# Sheets that contain sulfur and their calculated electron affinity and ionisation energy

All electron affinity and ionisation energy values for the 15 sheets that contain sulfur below were calculated in GPAW at the HSE06@PBE level. Before these calculations, all structures were relaxed with r2SCAN+D3(BJ).

```
crystal                       form  electron affinity (eV)  ionisation energy (eV)
PtSnS4                    2 layers                   4.798                    6.64
WSeS                  single layer                   3.260                    5.55
GeSnS4                    2 layers                   4.280                    6.53
PtSnSe2S2                 2 layers                   4.556                    6.38
Pt2SnSe4S2                2 layers                   4.327                    6.26
WMoSe2S2                  3 layers                   3.737                    5.26
SnSeS                     2 layers                   5.022                    6.57
In4Se3S                   2 layers                   4.252                    6.11
ZrHfS4                single layer                   4.737                    6.97
ZrHf2Se2S4                2 layers                   4.733                    6.46
In2SeS                    2 layers                   4.336                    6.26
GeSnSe2S2                 2 layers                   5.433                    6.27
HfSn2S6               single layer                   5.274                    7.21
GaS         turned 180°, S over Ga                   3.596                    6.44
Sn2SeS3                   2 layers                   4.900                    6.77
```

At one end of the range stands GeSnSe2S2, whose electron affinity of 5.433 eV is the largest in the table, and at the other end WSeS, with 3.260 eV. The ionisation energy and the electron affinity tend to rise together: where the ionisation energy is higher, the electron affinity is mostly larger too. ZrHfS4 and GeSnSe2S2 go against this: ZrHfS4 has the higher ionisation energy of the two (6.97 eV against 6.27 eV), yet its electron affinity is smaller (4.737 eV against 5.433 eV). A mean electron affinity of 4.824 eV is found for the 8 crystals that contain tin, against 4.093 eV for all other entries. Pt2SnSe4S2 and GeSnSe2S2 nearly match in ionisation energy, at 6.26 eV and 6.27 eV, but not in electron affinity, where they give 4.327 eV and 5.433 eV.